### Table of volume per atom and maximum zone-centre phonon frequency without LO shift for a set of crystals that contain selenium

Calculations with optB88-vdW in CP2K 2026.2 have now been completed for 15 crystals that contain selenium, and the table presents the resulting volume per atom and maximum zone-centre phonon frequency without LO shift. The mean atomic mass is included for reference. It is obtained from the formula and does not depend on the calculations.

| crystal | volume per atom (Å³) | mean atomic mass (u) | max. phonon at Γ, no LO shift (cm⁻¹) |
|---|---|---|---|
| Al3AsSeS2 (Cm) | 21.7 | 42.71 | 447 |
| ZrSeS (P-3m1) | 24.2 | 67.42 | 318 |
| MoSeS (P-3m1) | 19.8 | 68.99 | 370 |
| GaSe (C2/m) | 26.2 | 74.35 | 289 |
| PtGe3Se2S2 (Imm2) | 20.7 | 79.38 | 226 |
| TiMo3Se8 (P-6m2) | 21.9 | 80.62 | 328 |
| Mo4TeSe7 (Cm) | 23.0 | 88.68 | 320 |
| Cd4TeSeS2 (P4mm) | 25.3 | 90.04 | 255 |
| Zr3HfSe8 (P-3m1) | 25.8 | 90.33 | 249 |
| SnSe2 (CdI2 type) | 27.3 | 92.22 | 226 |
| ZrHfSe4 (P-3m1) | 25.6 | 97.60 | 254 |
| WSe3 (P6/mmm) | 32.9 | 105.19 | 252 |
| Cd2TeSe (P-4m2) | 33.1 | 107.85 | 159 |
| Hf4TeSe7 (Cm) | 26.6 | 116.20 | 213 |
| Pt2TeSe2S (P3m1) | 22.4 | 117.96 | 296 |

Crystals with a higher maximum zone-centre phonon frequency without LO shift tend to have a smaller volume per atom, although the relation is not strict. This does not hold for GaSe and PtGe3Se2S2. The maximum zone-centre phonon frequency without LO shift is 289 cm⁻¹ for GaSe and 226 cm⁻¹ for PtGe3Se2S2, while the volume per atom is 26.2 Å³ and 20.7 Å³, so the volume per atom of GaSe is larger. An almost identical maximum zone-centre phonon frequency without LO shift, 249 cm⁻¹ for Zr3HfSe8 and 252 cm⁻¹ for WSe3, does not lead to a similar volume per atom. The values are 25.8 Å³ and 32.9 Å³. Taking separately the 3 crystals that contain molybdenum, one obtains a mean maximum zone-centre phonon frequency without LO shift of 339 cm⁻¹. The other crystals give a mean of 265 cm⁻¹. Of the crystals in the table, Al3AsSeS2 has the highest maximum zone-centre phonon frequency without LO shift, at 447 cm⁻¹, and Cd2TeSe the lowest, at 159 cm⁻¹. Whether every one of these crystals can be prepared is not shown by calculations of this kind, and some exist only on paper.